Electron affinity, ionisation energy and band gap, computed for films with (11-20) faces

VASP 6.6.1 calculations with PBEsol supplied the electron affinity, ionisation energy and band gap of the 10 films with (11-20) faces tabulated below. The crystal structures had been relaxed with PBE before these calculations.

```json
[
  {"crystal": "BaSrO2(11-20)", "crystal structure": "–", "film": "8 Å, Ba at the surface", "electron affinity (eV)": 1.2, "ionisation energy (eV)": 2.992, "band gap (eV)": 1.8},
  {"crystal": "SiGe(11-20)", "crystal structure": "R-3m", "film": "6.0 Å, H-capped", "electron affinity (eV)": 3.4, "ionisation energy (eV)": 4.728, "band gap (eV)": 1.3},
  {"crystal": "Si3Ge(11-20)", "crystal structure": "R3m", "film": "7.8 Å, H-capped", "electron affinity (eV)": 3.6, "ionisation energy (eV)": 4.669, "band gap (eV)": 1.1},
  {"crystal": "MgCdTe2(11-20)", "crystal structure": "P3m1", "film": "7.0 Å", "electron affinity (eV)": 3.6, "ionisation energy (eV)": 5.673, "band gap (eV)": 2.1},
  {"crystal": "Al2CS(11-20)", "crystal structure": "R3m", "film": "8.6 Å", "electron affinity (eV)": 4.1, "ionisation energy (eV)": 4.647, "band gap (eV)": 0.6},
  {"crystal": "AlGa2SbAs2(11-20)", "crystal structure": "P3m1", "film": "10.4 Å", "electron affinity (eV)": 4.2, "ionisation energy (eV)": 4.899, "band gap (eV)": 0.7},
  {"crystal": "LiGaSe2(11-20)", "crystal structure": "R3m", "film": "16.2 Å", "electron affinity (eV)": 4.9, "ionisation energy (eV)": 5.489, "band gap (eV)": 0.6},
  {"crystal": "AlInS3(11-20)", "crystal structure": "R3c", "film": "9.5 Å", "electron affinity (eV)": 4.9, "ionisation energy (eV)": 6.183, "band gap (eV)": 1.3},
  {"crystal": "ZnHgO2(11-20)", "crystal structure": "P3m1", "film": "6.8 Å", "electron affinity (eV)": 5.1, "ionisation energy (eV)": 6.250, "band gap (eV)": 1.2},
  {"crystal": "Li2NbBiO6(11-20)", "crystal structure": "R-3", "film": "10.5 Å", "electron affinity (eV)": 6.4, "ionisation energy (eV)": 7.149, "band gap (eV)": 0.8}
]
```

In this set the electron affinity is largest for Li2NbBiO6(11-20) (6.4 eV) and smallest for BaSrO2(11-20) (1.2 eV). Crystals with a larger electron affinity tend to have a higher ionisation energy as well. Against the trend, Al2CS(11-20) combines a larger electron affinity than SiGe(11-20) (4.1 eV versus 3.4 eV) with a lower ionisation energy (4.647 eV versus 4.728 eV).